# Crystals of space group I-4 that contain oxygen: lattice parameter a and transverse speed of sound

The lattice parameter a and transverse speed of sound listed here for 7 crystals of space group I-4 that contain oxygen are calculated values (PET-OMAD-S, UPET).

| crystal | a (Å) | transverse speed of sound (km/s) |
|---|---|---|
| BeSO4 | 4.55 | 3.85 |
| Zr2SiGeO8 | 4.80 | 4.04 |
| Ca2WMoO8 | 5.21 | 2.51 |
| Sr2WMoO8 | 5.40 | 2.38 |
| SrMo2PbO8 | 5.41 | 2.20 |
| WMoPb2O8 | 5.45 | 1.77 |
| Ba2WMoO8 | 5.60 | 2.07 |

Of all entries, Zr2SiGeO8 reaches the highest transverse speed of sound, 4.04 km/s, while WMoPb2O8 has the lowest transverse speed of sound, 1.77 km/s. In this table, a higher transverse speed of sound usually comes with a smaller lattice parameter a.

Not every pair fits. Although the transverse speed of sound of Zr2SiGeO8 is higher than that of BeSO4 (4.04 km/s, 3.85 km/s), its lattice parameter a, 4.80 Å, is larger than the 4.55 Å of BeSO4. If the table is split, the 4 crystals that contain tungsten come to a mean transverse speed of sound of 2.18 km/s, the rest to 3.36 km/s.